Listed below are 16 crystals that contain palladium together with their maximum zone-centre phonon frequency without LO shift and longitudinal speed of sound, each obtained from an EAM calculation in LAMMPS.

```
crystal       structure  max. phonon at Γ, no LO shift (cm⁻¹)  longitudinal speed of sound (km/s)
Ta8Pd            I4/mmm                                 154.8                               4.091
FeCoAuPd           Pmmm                                 229.3                               4.381
NiPdPt2            Pmmm                                 217.9                               4.458
Ni2PdPt            C2/m                                 263.6                               4.493
NiPd               Pmmn                                 253.8                               4.551
FeNiCuPd           Pmm2                                 266.9                               4.564
AlPd7            I4/mmm                                 274.4                               4.620
Ni2Pd             P-3m1                                 259.0                               4.662
Co3NiPdPt          Pmm2                                 276.2                               4.713
CoPd2Pt              Cm                                 237.8                               4.902
CoNi2Pd           I-4m2                                 278.9                               4.937
FeCoPd             P3m1                                 260.3                               4.943
Fe2Co3Ni2Pd        Pmm2                                 295.0                               4.989
Co3Pd        Cu3Au type                                 276.6                               5.134
FeCo2Ni4Pd        P-4m2                                 299.9                               5.145
CoNi6Pd          P4/mmm                                 301.7                               5.319
```

- Crystals with a higher longitudinal speed of sound tend, on the whole, to have a higher maximum zone-centre phonon frequency without LO shift as well.
- One departure from the trend involves CoPd2Pt and Ni2PdPt. The longitudinal speed of sound is 4.902 km/s for CoPd2Pt and 4.493 km/s for Ni2PdPt, whereas the maximum zone-centre phonon frequency without LO shift is 237.8 cm⁻¹ and 263.6 cm⁻¹ respectively, so the maximum zone-centre phonon frequency without LO shift of CoPd2Pt is lower despite its higher longitudinal speed of sound.
- If the table is divided according to whether the crystals contain nickel, the 10 that do have a mean maximum zone-centre phonon frequency without LO shift of 271.3 cm⁻¹ and the rest 238.9 cm⁻¹.